Crystals that contain silicon: minimum optical phonon frequency, elastic constant C44 and Debye temperature

The table lists the minimum optical phonon frequency, elastic constant C44 and Debye temperature of 15 crystals that contain silicon, all calculated with PET-MAD-S 1.6 in UPET.

| crystal | min. optical phonon at Γ (cm⁻¹) | C44 (GPa) | elastic Debye temperature (K) |
|---|---|---|---|
| Si4GeC5 (R3m) | 133.7 | 150.1 | 997.4 |
| Si3N4 (P6_3/m) | 176.8 | 106.4 | 940.7 |
| Si5SnC6 (P3m1) | 92.4 | 125.7 | 893.5 |
| NbSi4C5 (R3m) | 101.8 | 87.2 | 850.2 |
| Mo3Si5C8 (P3m1) | 60.2 | 82.4 | 706.5 |
| TiMoSiC (R3m) | 185.6 | 117.2 | 579.5 |
| Hf3Si3N8 (R3) | 75.7 | 77.5 | 481.2 |
| Si3As3N (P6_3/m) | 62.4 | 41.1 | 388.1 |
| Ti3W2MoSi3 (I4mm) | 66.3 | 59.2 | 384.9 |
| Si2Ge3Sn (P3m1) | 50.1 | 32.6 | 327.0 |
| Si4Ge7Sn3 (R3m) | 30.3 | 31.0 | 311.8 |
| CdSiAs2 (I-42d) | 55.3 | 45.9 | 298.9 |
| Si5Sn (R32) | 76.8 | 20.9 | 249.8 |
| CdSiAs2 (P3m1) | 51.9 | 22.1 | 247.6 |
| PdSi (P2_13) | 90.5 | 23.9 | 228.6 |

Crystals with a higher elastic constant C44 mostly have a higher Debye temperature as well. Compare TiMoSiC and NbSi4C5: the elastic constant C44 is 117.2 GPa for TiMoSiC and 87.2 GPa for NbSi4C5, while the Debye temperature is 579.5 K and 850.2 K. Against the tendency, the Debye temperature of TiMoSiC is lower.